### Calculated shear modulus, density and bulk modulus of crystals that contain tungsten

The table below gives the shear modulus, density and bulk modulus of 13 crystals that contain tungsten, all calculated with PET-OMat-S in UPET 0.3.1.

```
crystal       structure  shear modulus (GPa)  density (g/cm³)  bulk modulus (GPa)
TiWO5              Pmm2                 68.2             5.44                 157
Li2WSnO6             R3                 88.3             6.31                 130
TaWO5              Amm2                 74.3             7.42                 200
ZnCd2WN4             Pc                 42.5             7.50                 119
NbW3Si8            Immm                152.3             8.62                 204
NbWSi2Ge2          Amm2                124.9             8.77                 164
W3MoSi4Ge4         I4mm                137.6            10.01                 184
VWSi              P-62m                 94.4            10.22                 216
Ta2PtWSi2Ge2         Pm                 34.4            12.37                 156
TaNb2W5C6            Pm                127.7            13.64                 308
Ta2WMo2              Cm                 79.7            14.64                 234
Ta4Co2WMo        P4/mmm                 87.4            14.77                 203
AlOs2W          Heusler                 62.3            16.73                 276
```

In most cases a higher density goes with a higher bulk modulus, although there are exceptions. The trend breaks down for Ta2PtWSi2Ge2 and TaWO5. Although Ta2PtWSi2Ge2 has the higher density of the two (12.37 g/cm³ and 7.42 g/cm³), its bulk modulus is lower than that of TaWO5 (156 GPa and 200 GPa). With a density of 7.42 g/cm³, TaWO5 is very close to ZnCd2WN4 at 7.50 g/cm³. Their bulk modulus is another matter, at 200 GPa and 119 GPa respectively.